Calculated density of states near the Fermi level and Fermi velocity of crystals with the fluorite structure

This table records the density of states near the Fermi level and Fermi velocity calculated for 6 crystals with the fluorite structure. Elk was used with WC throughout. The crystal structures had been relaxed with r2SCAN before these calculations. No calculation was needed for the mean atomic mass, which followed from the formula.

```
crystal  DOS within 0.2 eV of the Fermi level (states/eV per atom)  mean atomic mass (u)  mean Fermi velocity (×10⁵ m/s)
WSi2                                                         0.734                    80                            4.99
TiH2                                                         0.580                    17                            1.91
SbO2                                                         0.481                    51                            3.79
PtSn2                                                        0.357                   144                            8.77
LaH2                                                         0.328                    47                            4.96
LuH2                                                         0.196                    59                            7.11
```

Where the mean atomic mass was higher, the Fermi velocity was usually higher too. The tendency did not hold for WSi2 and LuH2. WSi2 had a mean atomic mass of 80 u and a Fermi velocity of 4.99 ×10⁵ m/s, while LuH2 had 59 u and 7.11 ×10⁵ m/s, so the higher mean atomic mass came with the lower Fermi velocity. No crystal in the table had a Fermi velocity above that of PtSn2, which was 8.77 ×10⁵ m/s, or below that of TiH2, which was 1.91 ×10⁵ m/s.